The table below lists the density, density of states near the Fermi level and Fermi velocity of 9 crystals of space group R-3m, calculated at the LDA level with SIESTA 5.4.2.

```
crystal  density (g/cm³)  DOS within 0.2 eV of the Fermi level (states/eV per atom)  mean Fermi velocity (×10⁵ m/s)
TiVC2                5.6                                                      0.391                           4.269
TiNbC2               6.6                                                      0.308                           6.200
TiTaC2              10.2                                                      0.288                           6.818
ScTiN2               5.1                                                      0.305                           6.120
AlInP2               4.7                                                      0.480                           5.949
NbW                 13.8                                                      1.109                           5.060
ZnCoO2               7.2                                                      0.622                           1.500
NbNi                 9.2                                                      0.973                           4.521
MgAg                 6.3                                                      0.308                          12.023
```

A lower density of states near the Fermi level is mostly found in crystals whose Fermi velocity is higher. Not all pairs follow the trend. For NbW, the Fermi velocity is higher than for TiVC2 (5.060 ×10⁵ m/s against 4.269 ×10⁵ m/s), while the density of states near the Fermi level of NbW (1.109 states/eV per atom) is higher than that of TiVC2 (0.391 states/eV per atom). The highest density of states near the Fermi level in the table is found for NbW, at 1.109 states/eV per atom, and the lowest for TiTaC2, at 0.288 states/eV per atom.